This report covers 19 films that contain barium. Their surface energy and band gap were obtained from PBE calculations carried out in the unnamed code and are given in the following table.

| crystal | crystal structure | film | surface energy (J/m²) | band gap (eV) |
|---|---|---|---|---|
| BaF2(001) | Pnma | 16.0 Å | 0.362 | 5.9 |
| BaZrO3(100) | I4/mcm | 9.0 Å | 1.076 | 3.6 |
| BaSb2O6(11-20) | P-31m | 10.8 Å | 0.939 | 2.2 |
| BaLi2GeS4(100) | I-42m | 13.4 Å | 0.405 | 2.2 |
| BaS(110) | rock salt | 11.4 Å | 0.668 | 1.7 |
| BaSrO2(11-20) | R-3m | 9.6 Å | 0.930 | 1.4 |
| BaCdPF(100) | P4/nmm | 6.6 Å | 0.627 | 0.9 |
| Ba3P4(010) | Fdd2 | 9.2 Å | 0.445 | 0.6 |
| Ba2MnO3(001) | C2/c | 6.3 Å | 0.611 | 0.3 |
| BaSi2(11-20) | CdI2 type | 10.2 Å | 0.452 | 0.0 |
| Ba2YCu3O6(101) | P4/mmm | 11.1 Å | 0.809 | 0.0 |
| Ba4CdHgSn2(10-10) | R-3m | 3.5 Å | 0.464 | 0.0 |
| Ba3Al2Si2(010) | Immm | 10.2 Å | 0.680 | 0.0 |
| BaCu(10-10) | P6_3/mmc | 7.7 Å | 0.569 | 0.0 |
| BaAu2PbO4(010) | C2/m | 9.5 Å | 0.295 | 0.0 |
| Ba2TiMnSb4(100) | I-4m2 | 4.4 Å | 0.576 | 0.0 |
| BaSrSi4(110) | C222_1 | 6.7 Å | 0.803 | 0.0 |
| BaSrCuO3(100) | Pmmn | 7.4 Å | 0.942 | 0.0 |
| Ba2PdO3(100) | Immm | 9.7 Å | 1.008 | 0.0 |

At the upper end of the range, BaZrO3(100) reaches a surface energy of 1.076 J/m². At the lower end stands BaAu2PbO4(010), with 0.295 J/m². The values of band gap and surface energy do not appear to be related in any systematic way here. Averaged over the 8 crystals that contain oxygen, the surface energy is 0.826 J/m². For the remaining crystals the mean is 0.550 J/m².